The table lists formation energy and volume per atom for 11 crystals that contain gold. All values were calculated with PET-OMat-S in UPET.

```
crystal             formation energy (eV/atom)  volume per atom (Å³)
TiCu2Au (P4/mmm)                       -0.1097                 14.63
GaAuSe2 (P-3m1)                        -0.0941                 21.08
Fe3CoAuPd (Amm2)                        0.0348                 13.36
Au4As5P (Cm)                           -0.0151                 22.65
Cs3RbAu7Sn2 (R3m)                      -0.3948                 32.74
CoAu3 (Cu3Au type)                      0.2064                 16.54
Ni3Au (Fm-3m)                           0.1507                 12.63
Cs2Au2IBr5 (Fmm2)                      -1.0131                 38.85
Ag2Au (CdI2 type)                      -0.0365                 17.83
In4Cu7Au (P-3m1)                        0.0450                 15.80
Rb2InAuI6 (Fm-3m)                      -0.8814                 42.18
```

The trend is negative. A higher formation energy usually comes with a smaller volume per atom. Au4As5P goes against this trend. Its formation energy is higher than that of TiCu2Au, -0.0151 eV/atom against -0.1097 eV/atom. Yet its volume per atom is larger, 22.65 Å³ against 14.63 Å³. The tendency also breaks for CoAu3 and Fe3CoAuPd. CoAu3 leads in formation energy with 0.2064 eV/atom to 0.0348 eV/atom. Its volume per atom of 16.54 Å³ is nonetheless larger than the 13.36 Å³ found for Fe3CoAuPd.